The table below lists the effective electron mass, formation energy, minimum direct gap and volume per atom of 15 crystals of four elements. All values were calculated with PW91 in GPAW 26.7.0.

```
crystal     structure  electron mass (mₑ)  formation energy (eV/atom)  minimum direct gap (eV)  volume per atom (Å³)
La2ScAlO6      P4/mmm               0.647                     −3.3603                      3.1                  12.2
Lu2ScAlO6      P4/mmm               0.493                     −3.0235                      3.0                  11.3
Y2ScAlO6       P4/mmm               0.501                     −3.1743                      2.6                  11.5
ScAlInN3         P3m1               0.540                     −0.8544                      2.3                  11.0
HfTiSn2O6        Amm2               1.087                     −2.4012                      2.1                  13.9
SrTiAl2O6         R32               1.387                     −2.8258                      1.9                  10.4
BeCdSeS           R3m               0.180                     −0.7189                      1.8                  21.4
ZnSn2SeS2        P3m1               0.792                     −0.4416                      1.7                  31.3
ScTaGe2O6       Fm-3m               0.291                     −2.0250                      1.6                  13.0
Mg4TeSeS2        P3m1               0.234                     −1.2581                      1.4                  26.5
CdPbTeSe         Pmm2               0.279                     −0.3878                      1.3                  38.0
LiNiBrO6         P312               1.495                     −0.3176                      1.1                  10.8
ZnCdSeS           R3m               0.099                     −0.7063                      1.0                  24.6
Al2Ga4As5P         Cm               0.056                     −0.4221                      0.7                  23.3
HfSnTe2Se2         C2               0.600                     −0.4576                      0.5                  37.8
```

- The largest minimum direct gap in the table was found for La2ScAlO6 (3.1 eV), the smallest for HfSnTe2Se2 (0.5 eV).
- The minimum direct gap and the formation energy tended to move in opposite directions: where the minimum direct gap was larger, the formation energy was usually lower.
- This did not hold for CdPbTeSe and HfSnTe2Se2. The minimum direct gap of CdPbTeSe, 1.3 eV, exceeded that of HfSnTe2Se2, 0.5 eV, but the formation energy of CdPbTeSe was higher, at −0.3878 eV/atom against −0.4576 eV/atom.
- A mean minimum direct gap of 2.5 eV was found for the 5 crystals that contain scandium, and one of 1.4 eV for the rest.